Below are 15 crystals that contain nitrogen. For each one, the table shows the minimum optical phonon frequency and estimated Vickers hardness that come out of our r2SCAN calculations in the unnamed code.

```
crystal      structure  min. optical phonon at Γ (cm⁻¹)  estimated Vickers hardness (GPa)
Sn3N4           P6_3/m                            61.93                                 6
Si3N4           P6_3/m                           185.14                                20
GaInAsN     I2_12_12_1                            84.96                                 7
In6AsN5           P31m                            73.52                                 7
Al5GaP3N3         P3m1                            66.42                                10
Al5AsN4            I-4                           208.55                                15
AlGa2In3N6        P3m1                            52.79                                11
GaAlN2          Pmn2_1                           163.83                                19
Si5GeN8            I-4                           231.79                                23
In3AsPN           P3m1                            39.58                                 4
AlGa5N6             R3                           150.10                                18
Sn3N4            I-43d                            82.18                                 7
GaIn5N6           Pmm2                            66.29                                 9
AlGaIn4N6         P3m1                            51.90                                10
AlGaInN3            Cm                           139.76                                14
```

The estimated Vickers hardness runs from 4 GPa for In3AsPN up to 23 GPa for Si5GeN8. When the minimum optical phonon frequency goes up, the estimated Vickers hardness mostly goes up with it. One exception shows up with GaInAsN and AlGa2In3N6: GaInAsN has the higher minimum optical phonon frequency (84.96 cm⁻¹ against 52.79 cm⁻¹), and still its estimated Vickers hardness is lower, 7 GPa against 11 GPa. The same thing happens with In6AsN5 and AlGaIn4N6. Going from AlGaIn4N6 to In6AsN5, the minimum optical phonon frequency rises from 51.90 cm⁻¹ to 73.52 cm⁻¹, and still the estimated Vickers hardness of In6AsN5, at 7 GPa, is lower than the 10 GPa of AlGaIn4N6. If we split the table, the 7 crystals that contain indium average 9 GPa in estimated Vickers hardness, while the rest average 15 GPa.